For 7 crystals of space group Amm2 I have computed the formation energy and volume per atom with PBEsol, using SIESTA 5.4.2. The results are collected in the table below.

```json
[
  {"crystal": "GaIn3Sb3N", "formation energy (eV/atom)": 0.0540, "volume per atom (Å³)": 28.036},
  {"crystal": "Ga2In2SbP3", "formation energy (eV/atom)": -0.1738, "volume per atom (Å³)": 25.121},
  {"crystal": "Ga5Ag3", "formation energy (eV/atom)": -0.0100, "volume per atom (Å³)": 17.123},
  {"crystal": "TiNbAl4", "formation energy (eV/atom)": -0.3930, "volume per atom (Å³)": 15.751},
  {"crystal": "Ba2CaZr2HfO9", "formation energy (eV/atom)": -3.5642, "volume per atom (Å³)": 14.291},
  {"crystal": "Rb2KTa3B2O12", "formation energy (eV/atom)": -2.7930, "volume per atom (Å³)": 13.267},
  {"crystal": "KLaRu2O6", "formation energy (eV/atom)": -1.8036, "volume per atom (Å³)": 12.097}
]
```

Looking down the table, I see that the crystals with a larger volume per atom mostly show a higher formation energy too. I note an exception in Ba2CaZr2HfO9 and KLaRu2O6. Although Ba2CaZr2HfO9 has a larger volume per atom (14.291 Å³) than KLaRu2O6 (12.097 Å³), its formation energy of -3.5642 eV/atom is lower than the -1.8036 eV/atom found for KLaRu2O6. Of the crystals in the table, GaIn3Sb3N has the highest formation energy, 0.0540 eV/atom, and Ba2CaZr2HfO9 the lowest, -3.5642 eV/atom.